For 12 crystals of space group P4/mmm, I calculated the density of states near the Fermi level and maximum atomic spin moment with PBEsol in SIESTA 5.4.2, and the results are in the table below. These calculations start from structures that had already been relaxed with r2SCAN.

```
crystal    DOS within 0.2 eV of the Fermi level (states/eV per atom)  max. spin moment of an atom (μB)
Sr2FeBiO6                                                      0.182                             3.368
Ba2TiVO6                                                       0.224                             0.859
LaTiAl2O6                                                      0.246                             1.022
Sr2NbFeO6                                                      0.266                             3.269
NbFePb2O6                                                      0.273                             3.416
Sr2TaRuO6                                                      0.276                             0.745
Ca2ZrRuO6                                                      0.333                             1.296
Ba2TaRuO6                                                      0.334                             0.627
SrYFe2O5                                                       0.419                             3.290
SrCu3O4                                                        0.423                             0.000
SrNi3O4                                                        0.628                             0.758
MnFePt6                                                        0.799                             3.787
```

The maximum atomic spin moment and the density of states near the Fermi level don't seem to be related in any clear way here. The highest density of states near the Fermi level belongs to MnFePt6 (0.799 states/eV per atom), while Sr2FeBiO6 has the lowest (0.182 states/eV per atom). Sr2TaRuO6 and SrNi3O4 have nearly the same maximum atomic spin moment (0.745 μB and 0.758 μB), but clearly different values of the density of states near the Fermi level: 0.276 states/eV per atom against 0.628 states/eV per atom.